The Young's modulus and bulk modulus of 13 crystals that contain copper were calculated with MACE-MPA-0. The program was MACE. The results are in the table. The mean atomic mass is not a calculated result. It follows from the formula.

```
crystal     structure  Young's modulus (GPa)  mean atomic mass (u)  bulk modulus (GPa)
Co3Cu2Pt3         R3m                 212.99                 111.1              200.22
NiCu2Ir          Pmm2                 175.07                  94.5              172.19
ZrCdCu2       Heusler                 131.72                  82.7              112.84
Mn3Cu3Sn2       P-6m2                  94.96                  74.1               73.02
Ga3CuP2Te2      P-4m2                  73.89                  73.7               60.76
Ce2CuS4        I4/mmm                  58.70                  67.4               71.14
LiZrNbCu         Pmm2                  68.29                  63.7               86.88
LaYCu2O4         P2/m                  96.32                  52.4              109.57
ZnCd2CuO4        P3m1                  56.87                  52.2              104.92
ZnCdCu2O4          Cm                  58.67                  46.1              107.14
Al8Cu3Rh           C2                 112.15                  42.5              117.41
AlInCu2O4        P3m1                  37.73                  41.6              111.55
Al5CuO8          Pmna                 230.82                  23.3              205.77
```

The Young's modulus and the bulk modulus mostly rise together. A crystal with a higher Young's modulus usually has a higher bulk modulus. Not every pair follows the trend. Take Mn3Cu3Sn2 and AlInCu2O4, with a Young's modulus of 94.96 GPa and 37.73 GPa. The bulk modulus values are 73.02 GPa and 111.55 GPa. So the bulk modulus of Mn3Cu3Sn2 is lower, against the trend. The tendency fails for Ga3CuP2Te2 and ZnCd2CuO4 too. For Ga3CuP2Te2, the Young's modulus is 73.89 GPa. For ZnCd2CuO4, it is 56.87 GPa. So Ga3CuP2Te2 has the higher Young's modulus. But the bulk modulus of Ga3CuP2Te2 is 60.76 GPa, and that of ZnCd2CuO4 is 104.92 GPa. The bulk modulus of Ga3CuP2Te2 is therefore lower. Al5CuO8 has the highest bulk modulus in the table, 205.77 GPa. The lowest bulk modulus belongs to Ga3CuP2Te2, with 60.76 GPa.